SevenNet-0 calculations in SevenNet 0.13.0 supply the formation energy, density and mean nearest-neighbour distance for the 16 crystals that contain titanium of this table. Unlike the other columns, the mean atomic mass follows directly from the formula.

\begin{tabular}{lrrrr}
\hline
crystal & formation energy (eV/atom) & density (g/cm³) & mean nearest-neighbour distance (Å) & mean atomic mass (u) \\
\hline
Ba3Zr2TiO9 (P4/mmm) & -3.21 & 5.9 & 2.23 & 52.4 \\
Hf2TiNbO8 (C2/m) & -3.14 & 7.1 & 2.04 & 52.1 \\
Ti2O3 (R-3c) & -2.93 & 4.5 & 2.02 & 28.7 \\
TiSi3O8 (P3m1) & -2.88 & 1.9 & 1.64 & 21.7 \\
ZrTi2RuO8 (Immm) & -2.56 & 5.0 & 1.99 & 34.7 \\
ZrTiPb2O6 (Imm2) & -2.40 & 7.7 & 2.05 & 64.9 \\
TiSnO4 (Cmmm) & -2.37 & 5.5 & 2.00 & 38.4 \\
ZrTiSn2O8 (I-4) & -2.35 & 6.1 & 1.98 & 42.0 \\
Hf2TiN2O (I4/mmm) & -1.98 & 11.1 & 2.18 & 74.8 \\
TiRh (CsCl type) & -0.79 & 8.3 & 2.70 & 75.4 \\
TiNbSiGe (Pm) & -0.63 & 6.3 & 2.55 & 60.4 \\
ScTiC2 (R-3m) & -0.63 & 4.2 & 2.22 & 29.2 \\
TiTaSi4 (Pmma) & -0.51 & 6.4 & 2.52 & 56.9 \\
TiCo2Sn (Heusler) & -0.40 & 8.4 & 2.64 & 71.1 \\
TiAl2 (P-3m1) & -0.27 & 3.5 & 2.77 & 33.9 \\
TiMo7 (Im-3m) & -0.13 & 9.4 & 2.74 & 89.9 \\
\hline
\end{tabular}

Where the density is higher, the mean atomic mass is usually higher as well. Hf2TiNbO8 runs against this: its density is higher than that of TiNbSiGe (7.1 g/cm³ against 6.3 g/cm³), yet its mean atomic mass is lower (52.1 u against 60.4 u). Despite heavier atoms, TiNbSiGe has the lower density of the two. Its atoms take up more room, 15.86 Å³ per atom compared with 12.15 Å³ for Hf2TiNbO8, and density is mean atomic mass over volume per atom. The highest density is found for Hf2TiN2O and the lowest for TiSi3O8, with 11.1 g/cm³ and 1.9 g/cm³.